For 9 crystals that contain gold I computed the volume per atom, density and density of states near the Fermi level with r2SCAN+D3(BJ) in GPAW 26.7.0. The table gives the results.

\begin{tabular}{lrrr}
\hline
crystal & volume per atom (Å³) & density (g/cm³) & DOS within 0.2 eV of the Fermi level (states/eV per atom) \\
\hline
GaAuTeSe (R3m) & 25.4 & 7.75 & 0.613 \\
GaAuS2 (P3m1) & 22.2 & 6.19 & 0.488 \\
AuCl (I4/mmm) & 21.3 & 9.06 & 0.304 \\
AuBr (rock salt) & 23.5 & 9.79 & 0.276 \\
MgAu (CsCl type) & 17.2 & 10.69 & 0.265 \\
InCu2Au (F-43m) & 15.3 & 11.87 & 0.250 \\
Cd2AgAu (Heusler) & 18.3 & 12.00 & 0.236 \\
Zn2AgAu (Heusler) & 15.3 & 11.82 & 0.224 \\
InAuO (Cmme) & 19.8 & 9.15 & 0.076 \\
\hline
\end{tabular}

The highest density of states near the Fermi level I found is that of GaAuTeSe (0.613 states/eV per atom). The lowest density of states near the Fermi level is that of InAuO (0.076 states/eV per atom). In general, where the density of states near the Fermi level is higher, the volume per atom tends to be larger too. Compared with InAuO, InCu2Au has a higher density of states near the Fermi level (0.250 states/eV per atom against 0.076 states/eV per atom) and still a volume per atom that is smaller (15.3 Å³ against 19.8 Å³).